## On the mean nearest-neighbour distance, formation energy and band gap of crystals that contain yttrium

We consider here 13 crystals that contain yttrium, whose mean nearest-neighbour distance, formation energy and band gap were computed with r2SCAN in VASP and are listed in the table that follows.

```
crystal       structure  mean nearest-neighbour distance (Å)  formation energy (eV/atom)  band gap (eV)
Y2Sc2AlInAs6       P2/m                                2.782                      -1.093           0.00
Y3Mg3AgAu2         Amm2                                2.878                      -0.363           0.00
Y3Mg3Ag2Hg         Amm2                                2.918                      -0.184           0.00
YP            rock salt                                2.841                      -1.888           0.00
YSc2BN4            Pmmm                                2.095                      -1.061           0.30
YSc2N3           I4/mmm                                2.230                      -2.086           0.40
Y6ScInN8           C2/m                                2.388                      -1.769           0.92
Y2S3              P-3m1                                2.724                      -2.305           2.17
YBiO3              P3m1                                2.309                      -2.543           2.95
LaYMgO4            I4mm                                2.072                      -3.478           3.25
La2YAlO6           P3m1                                2.216                      -3.332           3.34
La2LuYO6           P3m1                                2.322                      -3.788           3.89
Y3TaO7             Cmcm                                2.088                      -3.747           3.97
```

At -0.184 eV/atom, the formation energy of Y3Mg3Ag2Hg is the highest in the table, whereas that of La2LuYO6, at -3.788 eV/atom, is the lowest. A larger band gap tends to go with a lower formation energy in this table. The tendency does not hold for YSc2BN4 and YP. Although the band gap of YSc2BN4 is larger (0.30 eV as against 0.00 eV), its formation energy of -1.061 eV/atom is higher than the -1.888 eV/atom of YP. If one separates the 5 crystals that contain oxygen from the others, the mean formation energy is -3.378 eV/atom in the first group and -1.344 eV/atom in the second.